I calculated the transverse speed of sound and Young's modulus of 18 crystals that contain zinc with PBEsol. The program used was the unnamed code. The results are collected in the table.

| crystal | structure | transverse speed of sound (km/s) | Young's modulus (GPa) |
|---|---|---|---|
| ZnHgTeSe | P3m1 | 1.55 | 44.6 |
| ZnCdHgSe3 | P3m1 | 1.63 | 46.5 |
| ZnHgSe2 | P6_3mc | 1.66 | 51.6 |
| ZnHgSe2 | Pmn2_1 | 1.69 | 53.4 |
| MgZnCd2TeSe3 | P1 | 1.82 | 45.7 |
| Zn3CdTe3Se | P3m1 | 1.89 | 53.7 |
| SrZnGaPt | R3m | 1.89 | 73.8 |
| Zn2AlCuTe4 | I-42m | 2.12 | 64.8 |
| Y2ZnPt | P4/mmm | 2.14 | 102.3 |
| ZnPt | P4/mmm | 2.19 | 195.2 |
| Zn4TeSe2S | I-42m | 2.34 | 75.1 |
| ZnAlGaSiAs4 | I-4 | 3.04 | 107.0 |
| Zn2AlInO5 | P6_3/mmc | 3.12 | 150.6 |
| Zn3BeS4 | P-43m | 3.22 | 103.9 |
| TiZnNi3SiO8 | R3m | 3.54 | 182.5 |
| Mg3Zn2CdO6 | P3m1 | 3.74 | 205.2 |
| HfZn2SiO6 | R3 | 3.82 | 273.8 |
| Mg4ZnO5 | Immm | 5.09 | 270.7 |

The table spans values of the Young's modulus from 44.6 GPa to 273.8 GPa. The top value is found for HfZn2SiO6. The bottom value is found for ZnHgTeSe. In most cases, a higher transverse speed of sound goes with a higher Young's modulus. One exception can be seen when Zn3BeS4 is compared with ZnPt. Zn3BeS4 has the higher transverse speed of sound, 3.22 km/s against 2.19 km/s. But its Young's modulus is lower, 103.9 GPa against 195.2 GPa. The 5 crystals that contain oxygen have a mean Young's modulus of 216.6 GPa. The other crystals have a mean Young's modulus of 78.3 GPa.